The table below lists the maximum atomic spin moment and gap between filled and empty levels of 9 hydrogen-doped crystals, which I calculated with PBEsol in GPAW 26.7.0.

\begin{tabular}{lrrrr}
\hline
crystal & crystal structure & defect & max. spin moment of an atom (μB) & gap between filled and empty levels (eV) \\
\hline
CaCrF4 & I4/mcm & H-doped, cell of 24 atoms & 3.436 & 1.558 \\
SiO2 & Ibam & H-doped, cell of 54 atoms & 0.260 & 1.183 \\
SiGeN2O & Cc & H-doped, cell of 30 atoms & 0.186 & 0.461 \\
VF2 & P4\_2/mnm & H-doped, +0.5\% biaxial strain in the (001) plane, cell of 24 atoms & 2.583 & 0.435 \\
GeO2 & P3\_121 & H-doped, cell of 27 atoms & 0.161 & 0.354 \\
YTaO4 & P2/c & H-doped, cell of 24 atoms & 0.540 & 0.299 \\
Na2Mn3O7 & P-1 & H-doped, cell of 24 atoms & 3.254 & 0.159 \\
Ti3SiO8 & P-4m2 & H-doped, cell of 24 atoms & 0.245 & 0.000 \\
VPbO3 & P4mm & H-doped, cell of 30 atoms & 1.577 & 0.000 \\
\hline
\end{tabular}

I find the largest maximum atomic spin moment for H-doped CaCrF4, 3.436 μB, and the smallest maximum atomic spin moment for H-doped GeO2, 0.161 μB. I see no clear relation between maximum atomic spin moment and gap between filled and empty levels in this table. The 3 crystals that contain silicon have a mean maximum atomic spin moment of 0.230 μB. For the others the mean is 1.925 μB.